Ionisation energy, minimum direct gap, surface energy and electron affinity of films with (100) faces that contain antimony

For 15 films with (100) faces that contain antimony, ionisation energy, minimum direct gap, surface energy and electron affinity were calculated with PBEsol using Quantum ESPRESSO. The results are given below.

| crystal | crystal structure | film | ionisation energy (eV) | minimum direct gap (eV) | surface energy (J/m²) | electron affinity (eV) |
|---|---|---|---|---|---|---|
| ZnSb2O6(100) | P4_2/mnm | 4.7 Å | 7.821 | 1.67 | 1.12 | 6.1 |
| NaSbO3(100) | Pnma | 11.0 Å | 6.232 | 0.95 | 1.22 | 5.3 |
| Al5SbAs4(100) | I-4m2 | 4.1 Å | 5.074 | 1.38 | 0.63 | 3.8 |
| B3Sb2As(100) | Imm2 | 3.6 Å | 5.035 | 1.21 | 1.08 | 4.2 |
| Al2InSbAs2(100) | Imm2 | 8.4 Å | 4.987 | 1.11 | 0.60 | 4.1 |
| Sb2PClO(100) | P4/nmm | 3.9 Å | 4.955 | 0.74 | 0.22 | 4.2 |
| Al2Ga3Sb4As(100) | Imm2 | 4.3 Å | 4.927 | 0.77 | 0.52 | 4.2 |
| GaInSb2(100) | Pmn2_1 | 6.7 Å | 4.914 | 0.94 | 0.43 | 4.4 |
| IrSbTe(100) | Pca2_1 | 6.4 Å | 4.881 | 0.55 | 1.09 | 4.5 |
| In5Sb3P2(100) | Imm2 | 8.9 Å | 4.821 | 0.97 | 0.48 | 3.9 |
| AlIn4SbP4(100) | I-4 | 18.7 Å | 4.635 | 1.15 | 0.82 | 3.6 |
| GaIn4Sb5(100) | Imm2 | 9.1 Å | 4.575 | 0.68 | 0.45 | 3.9 |
| NaZnSb(100) | P4/nmm | 8.8 Å | 3.421 | 0.20 | 0.41 | 3.3 |
| Sr4Sb2O(100) | I4/mmm | 9.9 Å | 2.822 | 0.42 | 0.76 | 2.4 |
| Sr4BiSb(100) | I4mm | 5.0 Å | 2.357 | 0.35 | 0.43 | 2.2 |

- On the whole, ionisation energy follows minimum direct gap. Entries with a larger minimum direct gap mostly show a higher ionisation energy.
- AlIn4SbP4(100) and Sb2PClO(100) deviate from this tendency. AlIn4SbP4(100) has the larger minimum direct gap of the two (1.15 eV against 0.74 eV), yet its ionisation energy is lower than that of Sb2PClO(100) (4.635 eV against 4.955 eV).
- The largest value of minimum direct gap is found for ZnSb2O6(100), the smallest for NaZnSb(100). The two values are 1.67 eV and 0.20 eV.